**Exercise: electron affinity, ionisation energy and band gap across films with (110) faces**

Using CP2K with LDA, electron affinity, ionisation energy and band gap were computed for 12 films with (110) faces, and these values make up the table below.

```
crystal           crystal structure                    film  electron affinity (eV)  ionisation energy (eV)  band gap (eV)
CsKO(110)              half-Heusler                   9.3 Å                   1.378                     2.4           1.03
SiC(110)                zinc blende         7.7 Å, H-capped                   3.081                     5.1           2.03
Sn(110)                     diamond         4.6 Å, H-capped                   3.294                     4.9           1.62
SiGe(110)               zinc blende        11.8 Å, H-capped                   3.324                     4.3           0.94
Pb5SeS4(110)                 I4/mmm                   5.9 Å                   3.347                     4.6           1.21
Ga2Cu2Te3Se(110)                  –  8 Å, Se at the surface                   4.053                     5.0           0.97
AlAgSe2(110)                  I-42d                   8.4 Å                   4.084                     5.8           1.73
GaSb(110)               zinc blende                   8.6 Å                   4.138                     4.7           0.51
In2SbAs(110)                  I-42d                  13.4 Å                   4.261                     4.8           0.52
CdGeAs2(110)                  I-42d                   8.4 Å                   4.439                     5.0           0.59
BAs(110)                zinc blende                  15.3 Å                   4.941                     5.2           0.28
BP(110)                 zinc blende                  16.0 Å                   5.347                     5.6           0.29
```

Next, set band gap against electron affinity. On the whole, the crystals with a larger band gap are those with a smaller electron affinity. AlAgSe2(110) runs against this trend. Its band gap is larger than that of CsKO(110) (1.73 eV against 1.03 eV), yet its electron affinity is larger (4.084 eV against 1.378 eV). Of all entries, BP(110) shows the largest electron affinity (5.347 eV), while CsKO(110) shows the smallest (1.378 eV). Averaged over the 3 crystals that contain arsenic, the electron affinity comes to 4.547 eV, compared with 3.561 eV for the rest.